# Results for crystals that contain gallium: linear thermal expansion coefficient at 300 K, mean nearest-neighbour distance, entropy at 298 K and Grüneisen parameter

The table lists linear thermal expansion coefficient at 300 K, mean nearest-neighbour distance, entropy at 298 K and Grüneisen parameter for 7 crystals that contain gallium, all calculated with PET-OMAD-S in UPET.

```
crystal,structure,linear thermal expansion at 300 K (×10⁻⁶/K),mean nearest-neighbour distance (Å),entropy at 298 K (J/(K·mol of atoms)),Grüneisen parameter at 300 K
Ti3GaN4,Pm-3m,5,2.1078,16,1.413
SrGa2H2,P-3m1,21,1.8670,25,1.403
GaHO2,Pmn2_1,9,1.3803,12,1.359
Ga2O3,C2/m,6,1.8681,18,1.009
GaP,wurtzite,6,2.3519,27,0.789
Ga2CdTe4,I-4,10,2.6614,44,0.652
GaAlP2,I-42d,3,2.3600,24,0.453
```

Where the Grüneisen parameter was larger, the mean nearest-neighbour distance was mostly smaller. Against this tendency, Ti3GaN4 had a larger Grüneisen parameter than GaHO2 (1.413 and 1.359) but a larger mean nearest-neighbour distance (2.1078 Å and 1.3803 Å).